**Calculated Debye temperature, maximum zone-centre phonon frequency without LO shift, minimum optical phonon frequency and elastic constant C44 for crystals of space group P3m1 that contain selenium**

This table reports the Debye temperature, maximum zone-centre phonon frequency without LO shift, minimum optical phonon frequency and elastic constant C44 of 8 crystals of space group P3m1 that contain selenium, calculated with Stillinger-Weber using LAMMPS.

```
crystal      elastic Debye temperature (K)  max. phonon at Γ, no LO shift (cm⁻¹)  min. optical phonon at Γ (cm⁻¹)  C44 (GPa)
Zn5HgTe3Se3                          233.9                                 317.7                             27.1       22.5
Hg4TeSe3                             154.9                                 212.4                             28.9       15.7
Cd3HgTe2Se2                          197.5                                 245.5                             34.1       20.3
Hg4SeS3                              192.2                                 344.8                             35.1       20.4
Zn3HgSe4                             233.8                                 329.0                             39.0       20.7
Zn2CdTe2Se                           222.9                                 300.8                             50.5       23.8
Cd4SeS3                              309.0                                 375.4                             58.5       36.0
Zn4SeS3                              310.5                                 464.8                             59.3       26.7
```

There is a general tendency for the elastic constant C44 to be higher where the minimum optical phonon frequency is higher. An exception is Cd3HgTe2Se2: its minimum optical phonon frequency (34.1 cm⁻¹) is higher than that of Zn5HgTe3Se3 (27.1 cm⁻¹), yet its elastic constant C44, 20.3 GPa, is lower than that of Zn5HgTe3Se3 (22.5 GPa).

Across the table, the minimum optical phonon frequency ranges from 27.1 cm⁻¹ for Zn5HgTe3Se3 to 59.3 cm⁻¹ for Zn4SeS3. Each step down the group in Zn4SeS3 59.3 cm⁻¹, Cd4SeS3 58.5 cm⁻¹, Hg4SeS3 35.1 cm⁻¹ is accompanied by a decrease in the minimum optical phonon frequency.